**Crystals of space group P4/mmm compared by effective electron mass and mean nearest-neighbour distance**

The table lists the effective electron mass and mean nearest-neighbour distance of 8 crystals of space group P4/mmm, calculated with PBEsol in the unnamed plane-wave code.

```
crystal,electron mass (mₑ),mean nearest-neighbour distance (Å)
Ba2NaTlI6,0.615,3.55
RbKPb2I6,0.151,3.38
Ba2Sn3PbO9,0.210,2.22
Ba2SrSn3O9,0.175,2.21
Ba2TiSnO6,0.393,2.16
Ba2CaTi3O9,0.563,2.11
Mg2HfTiO6,0.271,2.10
BaHfAl2O6,0.526,1.99
```

We find no clear pattern between the mean nearest-neighbour distance and the effective electron mass in these crystals. A similar mean nearest-neighbour distance, 2.11 Å for Ba2CaTi3O9 and 2.10 Å for Mg2HfTiO6, does not bring a similar effective electron mass. The values are 0.563 mₑ and 0.271 mₑ. The mean nearest-neighbour distance ranges from 1.99 Å for BaHfAl2O6 to 3.55 Å for Ba2NaTlI6.

Calculations of this kind do not show whether all of these crystals can be made, and some of them exist only on paper.